# Computed bulk modulus, elastic constant C44 and density for a set of crystals that contain indium

Using UPET at the PET-OMat-S level, we have calculated the bulk modulus, elastic constant C44 and density of 18 crystals that contain indium. The results are collected in the table below.

```
crystal             bulk modulus (GPa)  C44 (GPa)  density (g/cm³)
ScInN2 (P-6m2)                  146.74      95.03             5.41
Y3In2N5 (R-3m)                  152.13      86.12             6.70
Sc3In2N5 (R-3m)                 177.45      83.36             5.95
InCoCu2 (P4mm)                  121.38      66.70             9.07
Zr4In2CN (P-3m1)                114.91      65.84             7.12
InNi4 (P-6m2)                   144.33      57.88             8.85
In2NiSnO6 (P-6m2)               150.46      57.76             6.40
AlInS3 (P6_3/mmc)                77.63      42.68             3.75
AlInP2 (P3m1)                    68.86      32.83             3.60
In4SbAs3 (P-43m)                 45.12      30.70             5.34
GaInAsP (R3m)                    58.42      30.06             4.80
In4CdP4S (R3m)                   57.07      24.37             4.57
AlInSbN (R3m)                    62.49      22.61             5.20
Li4In2CoCu (R3m)                 50.88      20.84             5.15
AlIn7Sb5As3 (P3m1)               41.57      17.14             5.22
InCuSe2 (R3m)                    49.58      14.26             5.52
InAgAu4Sn6 (P3m1)                58.33      14.24             9.60
InAuSn2 (P-3m1)                  29.50       9.78             8.00
```

A higher bulk modulus is, for the most part, accompanied by a higher elastic constant C44. One exception is InAgAu4Sn6 relative to In4SbAs3. The bulk modulus is 58.33 GPa for InAgAu4Sn6 and 45.12 GPa for In4SbAs3, but the elastic constant C44 of InAgAu4Sn6, 14.24 GPa, is lower than the 30.70 GPa of In4SbAs3. A second counter-example is provided by In2NiSnO6 and InCoCu2, where In2NiSnO6 has the higher bulk modulus (150.46 GPa and 121.38 GPa, respectively) but its elastic constant C44 is lower (57.76 GPa and 66.70 GPa, respectively).